**Table of mean nearest-neighbour distance and density for crystals that contain aluminium**

The values below are mean nearest-neighbour distance and density of 14 crystals that contain aluminium, computed with MS-PBEl as implemented in VASP. The mean atomic mass is not a calculated result but follows from the formula.

| crystal | structure | mean nearest-neighbour distance (Å) | mean atomic mass (u) | density (g/cm³) |
|---|---|---|---|---|
| Al2Co | antifluorite | 2.4366 | 37.6 | 4.2 |
| NbAl3 | I4/mmm | 2.7202 | 43.5 | 4.5 |
| TiTaAl4 | Amm2 | 2.7335 | 56.1 | 5.8 |
| CaAlAsO | P6_3mc | 2.0946 | 39.5 | 3.4 |
| AlGa2Au3O6 | C2/m | 1.9875 | 71.1 | 9.9 |
| AlCu4 | I4/m | 2.5586 | 56.2 | 7.8 |
| Al2Ni | antifluorite | 2.4497 | 37.6 | 4.1 |
| Zr2HfAlN | Cmcm | 2.3853 | 80.4 | 7.7 |
| Al7InAs8 | P-3m1 | 2.6234 | 56.4 | 4.9 |
| Al4CuIr | I422 | 2.5515 | 60.6 | 6.7 |
| Al2O3 | R-3c | 1.8682 | 20.4 | 3.9 |
| Zr3AlN | Cmcm | 2.3986 | 62.9 | 6.0 |
| Al4Sb3As | Amm2 | 2.5928 | 68.5 | 4.0 |
| Al7InP8 | P-3m1 | 2.5151 | 34.5 | 3.4 |

The largest mean nearest-neighbour distance in the table belongs to TiTaAl4 (2.7335 Å), the smallest to Al2O3 (1.8682 Å). In this table, mean nearest-neighbour distance and density show no clear relation.